Calculated basal-plane product of resistivity and mean free path, lattice parameter a and c-axis phonon-limited resistivity at 300 K of crystals of space group I4/mmm that contain carbon

We calculated the basal-plane product of resistivity and mean free path, lattice parameter a and c-axis phonon-limited resistivity at 300 K of 6 crystals of space group I4/mmm that contain carbon with r2SCAN, using the unnamed plane-wave code, and the results are listed below.

```
crystal	basal-plane product of resistivity and mean free path (×10⁻¹⁶ Ω m²)	a (Å)	c-axis phonon-limited resistivity at 300 K (μΩ cm)
Hf2TiC3	30.187	3.22	19
ZrHf2C3	32.069	3.30	16
Zr3C2N	13.800	3.30	15
Ti3C2N	11.963	3.04	14
Hf2TaC3	13.643	3.24	14
Hf3C2N	13.360	3.25	13
```

If you compare pairs of crystals, the one with the larger basal-plane product of resistivity and mean free path mostly also has the higher c-axis phonon-limited resistivity at 300 K. The tendency does not hold for ZrHf2C3 and Hf2TiC3. The basal-plane product of resistivity and mean free path of ZrHf2C3 is 32.069 ×10⁻¹⁶ Ω m² and that of Hf2TiC3 is 30.187 ×10⁻¹⁶ Ω m², but the c-axis phonon-limited resistivity at 300 K of ZrHf2C3 (16 μΩ cm) is lower than that of Hf2TiC3 (19 μΩ cm). Crystals that contain nitrogen (3 of them) have a mean c-axis phonon-limited resistivity at 300 K of 14 μΩ cm, whereas the other crystals average 16 μΩ cm.